Crystals that contain barium compared by effective electron mass and volume per atom

We calculated the effective electron mass and volume per atom of 10 crystals that contain barium with PBE, using the unnamed code, and collect the values below. No calculation was needed for the mean atomic mass, which follows from the formula.

```
crystal              electron mass (mₑ)  volume per atom (Å³)  mean atomic mass (u)
Ba3HfSn2O9 (P4/mmm)                0.23                14.669                 64.79
BaSrHfSnO6 (F-43m)                 0.35                14.377                 61.81
BaMgSeO (Pm)                       0.38                24.083                 64.15
Ba2CaCl6 (I4/mmm)                  0.44                30.782                 58.60
Ba3SrZr4O12 (Im-3m)                0.51                14.961                 52.82
BaSrO4 (P4/mmm)                    0.60                15.797                 48.16
Ba2SrTi3O9 (Cmmm)                  0.60                12.724                 43.32
BaSrO4 (Pmmn)                      0.61                15.683                 48.16
Ba3CaZn2N4 (Amm2)                  0.76                21.489                 63.89
BaSrTi2O6 (Amm2)                   0.76                12.843                 41.67
```

The table shows a tendency for the mean atomic mass to drop as the effective electron mass rises. Compare Ba3CaZn2N4 and Ba3SrZr4O12: the effective electron mass is 0.76 mₑ for Ba3CaZn2N4 and 0.51 mₑ for Ba3SrZr4O12, while the mean atomic mass is 63.89 u and 52.82 u. Against the tendency, the mean atomic mass of Ba3CaZn2N4 is higher.